Computed degree of spin polarisation near the Fermi level, density of states near the Fermi level and net spin moment per atom of crystals of space group P-4m2

For 6 crystals of space group P-4m2, I calculated the degree of spin polarisation near the Fermi level, density of states near the Fermi level and net spin moment per atom with r2SCAN in GPAW, and the results are in the table below. These calculations start from structures that had already been relaxed with PBE. Unlike the other columns, the mean atomic mass is simply worked out from the formula.

```
crystal,degree of spin polarisation (%),mean atomic mass (u),DOS within 0.2 eV of the Fermi level (states/eV per atom),net moment per atom (μB)
Cr3Ga2Fe3C2,24,48.7,0.770,1.139
RbScFeN2,2,42.9,0.399,0.783
Ga2Fe3Mo3C2,26,61.9,0.687,0.628
Li2VTe2,100,64.0,0.333,0.600
Li2VSe2,100,44.6,0.283,0.600
RbScCuN2,35,44.4,0.175,0.191
```

There is a tendency for a higher density of states near the Fermi level to come with a larger net spin moment per atom. Compare Ga2Fe3Mo3C2 with RbScFeN2. The density of states near the Fermi level of Ga2Fe3Mo3C2 is higher (0.687 states/eV per atom against 0.399 states/eV per atom), and still its net spin moment per atom of 0.628 μB is smaller than that of RbScFeN2, which is 0.783 μB. Looking at net spin moment per atom, Cr3Ga2Fe3C2 comes out highest at 1.139 μB and RbScCuN2 lowest at 0.191 μB.